Crystals that contain tin and their densities of states near the Fermi level

GPAW calculations with WC supplied the densities of states near the Fermi level of the 7 crystals that contain tin tabulated below. The crystal structures had been relaxed with PBEsol before these calculations. Unlike the other columns, the mean atomic mass requires no calculation beyond the formula.

```
crystal,structure,mean atomic mass (u),DOS within 0.2 eV of the Fermi level (states/eV per atom)
Nb3Sn,Pm-3n,99.4,1.423
AuPd5Sn2,Amm2,120.8,0.373
CdSnSe2,P4/mmm,97.3,0.203
Ni3Au3Sn2,Pm,125.6,0.480
Ti2SnB,P6_3/mmc,56.3,0.352
Co3W3Si2GeSn,Pm,97.6,0.635
Si2GeSnC2,P3m1,45.3,0.133
```

Crystals with a higher density of states near the Fermi level tend to have a higher mean atomic mass as well. Nb3Sn runs against this tendency: its density of states near the Fermi level of 1.423 states/eV per atom is higher than that of Ni3Au3Sn2 (0.480 states/eV per atom), yet its mean atomic mass, 99.4 u, is lower than the 125.6 u of Ni3Au3Sn2. Likewise, Co3W3Si2GeSn has a higher density of states near the Fermi level than AuPd5Sn2 (0.635 states/eV per atom compared with 0.373 states/eV per atom), while its mean atomic mass is lower, at 97.6 u against 120.8 u. Of the crystals listed, Nb3Sn has the highest density of states near the Fermi level, 1.423 states/eV per atom, and Si2GeSnC2 the lowest, 0.133 states/eV per atom.